Table of crystals of space group P4/nmm that contain selenium with computed density and mean nearest-neighbour distance

For 17 crystals of space group P4/nmm that contain selenium, we calculated density and mean nearest-neighbour distance with PET-OMAD-S as implemented in UPET, and the results are collected below. The mean atomic mass column is not a result of the calculations but follows from the formula.

| crystal | density (g/cm³) | mean nearest-neighbour distance (Å) | mean atomic mass (u) |
|---|---|---|---|
| KLiSe | 2.911 | 2.849 | 41.67 |
| NaLiSe | 3.055 | 2.688 | 36.30 |
| Mg2SeS | 3.523 | 2.586 | 39.91 |
| RbLiSe | 3.679 | 2.898 | 57.13 |
| CsLiSe | 4.338 | 2.949 | 72.94 |
| WSe3 | 5.399 | 2.339 | 105.19 |
| TiSiSe | 5.457 | 2.568 | 51.64 |
| SiSnSe | 5.757 | 2.726 | 75.26 |
| SrCuSeF | 5.894 | 2.472 | 62.28 |
| ZrSiSe | 6.113 | 2.671 | 66.09 |
| BaCuSeF | 6.293 | 2.554 | 74.71 |
| ZrSeO | 7.053 | 2.414 | 62.06 |
| InAgSe2 | 7.228 | 2.723 | 95.16 |
| SnPbSe2 | 7.328 | 2.979 | 120.96 |
| CuAgSe | 8.241 | 2.606 | 83.46 |
| CuBiSeO | 9.043 | 2.399 | 91.87 |
| HfGeSe | 9.973 | 2.714 | 110.03 |

Sorting the table by density does not bring the mean nearest-neighbour distance into any clear order. The mean nearest-neighbour distance runs from 2.339 Å for WSe3 up to 2.979 Å for SnPbSe2.